## Table of change in volume per atom and substitution energy for point defects in crystals that contain palladium

The table lists the change in volume per atom and substitution energy of 14 point defects in crystals that contain palladium. All values come from calculations with PET-OMat-S in UPET 0.3.1.

```
crystal     crystal structure                                                               defect  change in volume (%)  substitution energy (eV)
ZrPdAs                  P-62m                                           Nb-doped, cell of 27 atoms                 -0.77                      1.56
ThPd                     Pnma                                           Ag-doped, cell of 32 atoms                  0.60                      1.48
LiPd2Ge               Heusler                                           Au-doped, cell of 32 atoms                  1.08                      0.75
InPd5As                P4/mmm                                           Pt-doped, cell of 28 atoms                  0.06                      0.16
InPd3                  I4/mmm                                           Au-doped, cell of 32 atoms                  0.53                      0.08
Co3PdSi4                   R3                                           Ru-doped, cell of 32 atoms                  1.23                     -0.24
CaPd2Ge2               I4/mmm  Si-doped, −1.5% biaxial strain in the (001) plane, cell of 25 atoms                 -0.63                     -0.25
PdTe2               CdI2 type                                           Cl-doped, cell of 54 atoms                 -0.28                     -0.30
Pd6Si2Ge                   P3                                           Al-doped, cell of 27 atoms                  0.32                     -0.41
SrZrGa4Pd4               P4mm                                           Pt-doped, cell of 30 atoms                  0.00                     -0.44
TiPdSi2                Pmn2_1                                           Al-doped, cell of 32 atoms                  0.38                     -0.61
Pd2SiGe                Pmc2_1                                           Al-doped, cell of 32 atoms                  0.13                     -0.70
TiPd3              Cu3Au type                                           Hf-doped, cell of 32 atoms                  0.91                     -0.86
CuPd                CsCl type                                           Sn-doped, cell of 32 atoms                  1.87                     -1.67
```

The table places Nb-doped ZrPdAs at the top in substitution energy with 1.56 eV and Sn-doped CuPd at the bottom with -1.67 eV. No clear pattern connects the substitution energies in this table with the changes in volume per atom. The defects considered are neutral. Their energies take the pure elements as the reservoir for exchanged atoms.